The table below lists the mean nearest-neighbour distance and density of 9 crystals that contain gold, calculated with PET-OMat-S in UPET 0.3.1. The mean atomic mass in the table is not a result of the calculations but follows directly from the formula.

| crystal | mean atomic mass (u) | mean nearest-neighbour distance (Å) | density (g/cm³) |
|---|---|---|---|
| RbAu5 (P6/mmm) | 178.4 | 2.917 | 12.98 |
| AgAu4Pd (P-6m2) | 167.0 | 2.730 | 15.62 |
| NiAuSn6Bi2 (C2) | 138.6 | 2.780 | 8.84 |
| AlAuTe2 (I-42d) | 119.8 | 2.695 | 6.44 |
| Al2Au2C3 (R3m) | 69.1 | 2.019 | 8.41 |
| K3NaAu8 (P3m1) | 143.0 | 3.013 | 10.31 |
| In2AuBi (F-43m) | 158.9 | 3.242 | 10.06 |
| MnAuSb (half-Heusler) | 124.6 | 2.800 | 9.18 |
| Na3AuBr4 (I4/mmm) | 73.2 | 2.961 | 4.58 |

Where a crystal has a higher mean atomic mass than another, its density is in most cases higher as well. Exceptions exist, such as RbAu5 compared with AgAu4Pd. The mean atomic mass of RbAu5 (178.4 u) is higher than that of AgAu4Pd (167.0 u), but its density (12.98 g/cm³) is lower than 15.62 g/cm³. RbAu5 is the less dense of the two even though its atoms are heavier. This is explained by the room they take up: the volume per atom is 22.820 Å³ for RbAu5 against 17.753 Å³ for AgAu4Pd. Since density is mean atomic mass divided by volume per atom, the larger volume more than offsets the heavier atoms. The highest density in the table is found for AgAu4Pd (15.62 g/cm³), and the lowest density for Na3AuBr4 (4.58 g/cm³).